Results for crystals of four elements: volume per atom and net spin moment per atom

The table lists the volume per atom and net spin moment per atom of 8 crystals of four elements, calculated with PBE in VASP. The formula alone fixes the mean atomic mass, so this column is not a calculated result. Measured volumes are usually slightly smaller than those from PBE, so PBE densities are usually slightly too low.

```json
[
  {"crystal": "Ta4Co2WMo", "structure": "P4/nmm", "mean atomic mass (u)": 140.18, "volume per atom (Å³)": 15.82, "net moment per atom (μB)": 0.258},
  {"crystal": "Ti2V8MnBi5", "structure": "I422", "mean atomic mass (u)": 100.19, "volume per atom (Å³)": 18.25, "net moment per atom (μB)": 0.056},
  {"crystal": "ZrHf2Cr2Si3", "structure": "Cmcm", "mean atomic mass (u)": 79.56, "volume per atom (Å³)": 16.02, "net moment per atom (μB)": 0.000},
  {"crystal": "Mg2NiAgSb2", "structure": "I-4c2", "mean atomic mass (u)": 76.45, "volume per atom (Å³)": 20.63, "net moment per atom (μB)": 0.000},
  {"crystal": "ScFeBi2O6", "structure": "R3", "mean atomic mass (u)": 61.48, "volume per atom (Å³)": 13.58, "net moment per atom (μB)": 0.500},
  {"crystal": "Hf2TiNbO8", "structure": "P-4m2", "mean atomic mass (u)": 52.15, "volume per atom (Å³)": 10.84, "net moment per atom (μB)": 0.032},
  {"crystal": "CaZn6CrAl3", "structure": "P6_3/mmc", "mean atomic mass (u)": 51.39, "volume per atom (Å³)": 17.50, "net moment per atom (μB)": 0.000},
  {"crystal": "V2Fe12Ni9B6", "structure": "Fm-3m", "mean atomic mass (u)": 47.07, "volume per atom (Å³)": 9.93, "net moment per atom (μB)": 0.616}
]
```

Where the volume per atom is larger, the net spin moment per atom is mostly smaller. Ta4Co2WMo departs from this tendency: its volume per atom is larger than that of Hf2TiNbO8 (15.82 Å³ against 10.84 Å³), yet its net spin moment per atom is larger (0.258 μB against 0.032 μB). Ta4Co2WMo and ZrHf2Cr2Si3 have nearly the same volume per atom (15.82 Å³ and 16.02 Å³) but clearly different values of the net spin moment per atom (0.258 μB and 0.000 μB).